Films with (11-20) faces that contain germanium: mean nearest-neighbour distance, work function and density of states near the Fermi level

The table below lists the mean nearest-neighbour distance, work function and density of states near the Fermi level of 11 films with (11-20) faces that contain germanium, calculated with PBEsol in VASP.

```
crystal              crystal structure                     film  mean nearest-neighbour distance (Å)  work function (eV)  DOS within 0.2 eV of the Fermi level (states/eV per atom)
CdGeP2(11-20)                      R3m                    6.0 Å                                 2.33                5.21                                                        0.3
CdGeAsP(11-20)                     R3m                    6.2 Å                                 2.36                5.10                                                        0.3
Co3Ge2(11-20)                    P-6m2                    5.8 Å                                 2.35                4.89                                                        1.1
Ni2Ge(11-20)                  P6_3/mmc                    4.0 Å                                 2.42                4.84                                                        1.1
Si2GeC(11-20)                      R3m                    8.8 Å                                 2.00                4.72                                                        0.3
TiTaSiGe(11-20)                      –   7 Å, Ge at the surface                                 2.50                4.59                                                        0.8
LaMgAl4Ge4(11-20)                    –   8 Å, Mg at the surface                                 2.61                4.08                                                        0.5
LaAuGe(11-20)                   P6_3mc                    6.7 Å                                 2.78                3.85                                                        0.6
LaAl2Ge2(11-20)                      –   8 Å, La at the surface                                 2.63                3.68                                                        0.5
Sr5Si5Ge3Sn2(11-20)                  –  11 Å, Sn at the surface                                 2.72                3.44                                                        0.4
Sr5Zn2Si5Ge3(11-20)                  –  11 Å, Zn at the surface                                 2.68                3.36                                                        0.4
```

CdGeP2(11-20) has the largest work function, 5.21 eV, and Sr5Zn2Si5Ge3(11-20) the smallest, 3.36 eV. Crystals with a larger mean nearest-neighbour distance mostly have a smaller work function.

One pair that goes against it is CdGeAsP(11-20) (mean nearest-neighbour distance 2.36 Å, work function 5.10 eV) and Si2GeC(11-20) (mean nearest-neighbour distance 2.00 Å, work function 4.72 eV). CdGeAsP(11-20) has the larger mean nearest-neighbour distance, yet its work function is larger. Averaged over the 3 crystals that contain lanthanum, the work function is 3.87 eV. The remaining crystals average 4.52 eV.